Results for crystals of two elements: Debye temperature, density and estimated Vickers hardness

The table lists Debye temperature, density and estimated Vickers hardness for 11 crystals of two elements. We compute all values with LDA in SIESTA.

```
crystal    structure  elastic Debye temperature (K)  density (g/cm³)  estimated Vickers hardness (GPa)
GeSn            Pmma                            250            5.595                                 4
AlSb     zinc blende                            288            4.283                                 5
SiSn            P3m1                            316            4.593                                 6
GaAs        wurtzite                            335            5.368                                 7
GaAs     zinc blende                            337            5.362                                 7
GaP      zinc blende                            439            4.207                                 8
Si7Sn          I-42m                            503            3.054                                 8
SiGe            Pmma                            449            3.945                                 8
Si7Ge          I-42m                            566            2.757                                 9
BP       zinc blende                           1059            3.006                                24
SiC           P6_3mc                           1164            3.243                                29
```

The Debye temperature is highest for SiC (1164 K) and lowest for GeSn (250 K). The table shows the estimated Vickers hardness mostly following the Debye temperature: higher Debye temperature, higher estimated Vickers hardness. Volumes from LDA usually come out slightly smaller than measured ones, which makes the densities slightly too high.